**Calculated outward shift of the neighbours, maximum shift of a host atom, density of states near the Fermi level and defect formation energy for point defects in crystals that contain nickel**

The table below gives the outward shift of the neighbours, maximum shift of a host atom, density of states near the Fermi level and defect formation energy of 15 point defects in crystals that contain nickel, as calculated with PBEsol in the unnamed code.

```
crystal,crystal structure,defect,mean outward shift of neighbours (Å),max. shift of a host atom (Å),DOS within 0.4 eV of the Fermi level (states/eV per atom),defect formation energy (eV)
Al3Ni,Cmmm,"Ni vacancy, cell of 47 atoms",0.04,0.104,0.41,1.624
NiPdSiGe,P2_1/m,"Ge vacancy, cell of 31 atoms",0.01,0.095,0.35,1.693
LiNi2P2,I4/mmm,"P vacancy, cell of 24 atoms",0.01,0.171,0.53,2.690
Ti2NiPtSi2,Pmn2_1,"Pt-on-Ti antisite (11-fold site), cell of 24 atoms",0.01,0.059,0.59,1.666
CoNi2Si6,Immm,"Si vacancy (next to 2 Co and 2 Ni), cell of 35 atoms",0.00,0.042,0.22,2.051
Al5Co2Ni3,Cmmm,"Ni-on-Al antisite (next to 6 Co and 2 Ni), cell of 40 atoms",0.00,0.039,0.56,1.454
Mg3HfNi8,R3m,"Ni vacancy (site 2 of 4), cell of 35 atoms",-0.01,0.028,0.89,1.644
AlNi,CsCl type,"Al vacancy, cell of 31 atoms",-0.01,0.030,0.47,1.373
Al2NiPt,I4/mmm,"Ni-on-Al antisite (site 2 of 2), cell of 32 atoms",-0.01,0.053,0.47,1.245
CoNiCu,P3m1,"Co vacancy, cell of 26 atoms",-0.02,0.053,1.05,1.659
MnFeNiPt,P4mm,"Ni vacancy, cell of 31 atoms",-0.02,0.103,0.92,1.861
Ni8Ge,I4/mmm,"Ni vacancy (next to 2 Ge and 10 Ni), cell of 26 atoms",-0.03,0.049,1.48,1.154
Th2Ni17,P6_3/mmc,"Ni vacancy (10-fold site), cell of 37 atoms",-0.04,0.074,1.40,1.391
NiPtSi2,Pm,"Ni vacancy (site 2 of 3), cell of 23 atoms",-0.05,0.092,0.31,1.813
Co2NiSi6,I4/mmm,"Ni vacancy, cell of 35 atoms",-0.07,0.082,0.27,2.527
```

Of all crystals listed, the Ni vacancy in Al3Ni has the largest outward shift of the neighbours, at 0.04 Å, and the Ni vacancy in Co2NiSi6 the smallest, at −0.07 Å. In this table, the density of states near the Fermi level does not follow the outward shift of the neighbours in any clear way. Averaged over the 4 crystals that contain aluminium, the outward shift of the neighbours comes to 0.01 Å. The other crystals give a mean of −0.02 Å. All defects are neutral, and the energies given are for atoms exchanged with the pure elements.